**The density and formation energy of crystals that contain cadmium**

For 13 crystals that contain cadmium, the density and formation energy were computed with SevenNet-l3i5 in SevenNet, and the results appear in the table.

| crystal | density (g/cm³) | formation energy (eV/atom) |
|---|---|---|
| MgZn2CdS4 (Amm2) | 3.50 | -0.873 |
| CaCdS2O8 (Amm2) | 3.66 | -1.777 |
| Mg3CdF8 (C2/m) | 3.76 | -3.223 |
| CaCdF4 (Cmmm) | 3.90 | -3.087 |
| Mg3Cd2Te3Se2 (Cm) | 4.31 | -0.810 |
| Mg8ZnCdO10 (R-3m) | 4.39 | -2.376 |
| ZnCd2HgS4 (Amm2) | 5.18 | -0.541 |
| Zn2CdO3 (Imm2) | 5.85 | -1.278 |
| HgCdTe2 (P3m1) | 6.41 | -0.315 |
| HgCdSe2 (P3m1) | 6.43 | -0.413 |
| Cd2SnO4 (Imma) | 6.59 | -1.323 |
| CdNiSb4 (P2_1/c) | 7.29 | -0.068 |
| HgCdSe2 (P4/mmm) | 8.08 | -0.263 |

At one end of the range was HgCdSe2 (P4/mmm), with a density of 8.08 g/cm³. At the other was MgZn2CdS4, with 3.50 g/cm³. The formation energy and the density tended to go up together in this table.

A counterexample came from MgZn2CdS4 and Mg8ZnCdO10: with -0.873 eV/atom the formation energy of MgZn2CdS4 was higher than the -2.376 eV/atom of Mg8ZnCdO10, but its density of 3.50 g/cm³ was lower than 4.39 g/cm³. For the 4 crystals that contain magnesium, the average density was 3.99 g/cm³. The remaining crystals averaged 5.93 g/cm³.